We calculate the minimum direct gaps of 8 crystals that contain cadmium with HSE03 in the unnamed code, and the following table reports the results. Before these calculations, we relax the crystal structures with PBEsol. The mean atomic mass does not come from the calculations. It follows directly from the formula.

```
crystal,structure,mean atomic mass (u),minimum direct gap (eV)
ZnCdO2,P3m1,52,1.3
ZnCdHg4S6,Cm,98,0.9
Mg5Cd2O7,C2/m,33,3.8
CdS,rock salt,72,2.8
MgCdO2,R-3m,42,3.2
MgCd4O5,Cm,55,1.3
CdO,wurtzite,64,0.9
Mg2Zn3CdO6,R3,38,2.7
```

The minimum direct gap and the mean atomic mass largely run against each other: where the minimum direct gap is larger, the mean atomic mass is usually lower. Compare CdS with ZnCdO2. The minimum direct gap of CdS is larger (2.8 eV against 1.3 eV), while its mean atomic mass is higher (72 u against 52 u). If we separate the 4 crystals that contain magnesium from the rest, their mean minimum direct gap is 2.8 eV, against 1.5 eV for the remainder.